The volume per atom, band gap and lattice parameter c of crystals of space group Cmmm that contain oxygen

Here we look at 9 crystals of space group Cmmm that contain oxygen. For each one, the table gives the volume per atom, band gap and lattice parameter c as calculated with optB88-vdW using CP2K.

```
crystal    volume per atom (Å³)  band gap (eV)   c (Å)
W2O5                      12.92           0.00  3.7888
TiWO4                     10.96           0.00  2.8786
BiSbTe2O2                 25.48           0.00  3.3985
TiGeO4                    10.27           1.15  2.9356
HfSiO4                    10.19           1.95  2.9739
HfSnO4                    12.61           2.13  3.2350
Ta2O5                     13.78           2.18  3.8527
SiGeO4                     8.88           2.60  2.8161
ZrHf3O8                   10.78           3.52  3.5775
```

Among these crystals, Ta2O5 has the largest lattice parameter c (3.8527 Å). The smallest value, 2.8161 Å, is found for SiGeO4. As a general pattern, the volume per atom tends to be larger where the lattice parameter c is larger. Some crystals may not follow it. Looking closely, W2O5 and BiSbTe2O2 do not fit the pattern. The lattice parameter c is 3.7888 Å for W2O5 and 3.3985 Å for BiSbTe2O2, while the volume per atom is 12.92 Å³ for W2O5 and 25.48 Å³ for BiSbTe2O2, so the volume per atom of W2O5 is smaller.